Data set: volume per atom, Fermi velocity and density of elemental crystals

Each row holds one of 8 elemental crystals, with its volume per atom, Fermi velocity and density as calculated by PW91 in SIESTA.

<table>
<tr><th>crystal</th><th>structure</th><th>volume per atom (Å³)</th><th>mean Fermi velocity (×10⁵ m/s)</th><th>density (g/cm³)</th></tr>
<tr><td>Rh</td><td>hcp</td><td>14.19</td><td>3.893</td><td>12.0</td></tr>
<tr><td>In</td><td>bcc</td><td>28.24</td><td>13.817</td><td>6.8</td></tr>
<tr><td>Ag</td><td>hcp</td><td>18.11</td><td>13.059</td><td>9.9</td></tr>
<tr><td>Bi</td><td>Pm-3m</td><td>35.45</td><td>16.720</td><td>9.8</td></tr>
<tr><td>Pt</td><td>hcp</td><td>15.82</td><td>3.569</td><td>20.5</td></tr>
<tr><td>Ir</td><td>fcc</td><td>14.56</td><td>7.623</td><td>21.9</td></tr>
<tr><td>Sb</td><td>Pm-3m</td><td>30.85</td><td>15.570</td><td>6.6</td></tr>
<tr><td>Tc</td><td>hcp</td><td>14.58</td><td>5.054</td><td>11.2</td></tr>
</table>

At 16.720 ×10⁵ m/s, the Fermi velocity of Bi is the highest in the table. Pt sits at the other end with 3.569 ×10⁵ m/s. Crystals with a higher Fermi velocity mostly have a larger volume per atom as well. Ir breaks the pattern relative to Pt. Its Fermi velocity is higher (7.623 ×10⁵ m/s against 3.569 ×10⁵ m/s), while its volume per atom is smaller (14.56 Å³ against 15.82 Å³).